Below, 6 point defects in crystals that contain tungsten are listed together with their change in volume per atom and gap between filled and empty levels. All values were obtained from calculations with PBE in the unnamed plane-wave code.

| crystal | crystal structure | defect | change in volume (%) | gap between filled and empty levels (eV) |
|---|---|---|---|---|
| WMoO6 | P4mm | 8.33% H | −0.50 | 0.000 |
| WMoSi4 | P2 | Ta-doped, cell of 36 atoms | 0.60 | 0.000 |
| W3MoO12 | P4 | 8.33% N | 1.58 | 0.000 |
| WSi2 | P6_222 | In-doped, cell of 27 atoms | 2.62 | 0.000 |
| MgZnW2O8 | P2 | Cl-doped, cell of 24 atoms | 5.98 | 0.524 |
| SrWO4 | I4_1/a | P-doped, cell of 24 atoms | 6.36 | 0.418 |

Values of change in volume per atom extend from −0.50 %, calculated for WMoO6 with 8.33% H, up to 6.36 %, calculated for P-doped SrWO4. A larger change in volume per atom is in general accompanied by a larger gap between filled and empty levels. One departure is seen for P-doped SrWO4, whose change in volume per atom of 6.36 % is larger than the 5.98 % of Cl-doped MgZnW2O8, while its gap between filled and empty levels of 0.418 eV is smaller than the 0.524 eV of Cl-doped MgZnW2O8. Averaged over the 3 crystals that contain molybdenum, the change in volume per atom is 0.56 %, compared with 4.99 % for the rest of the table.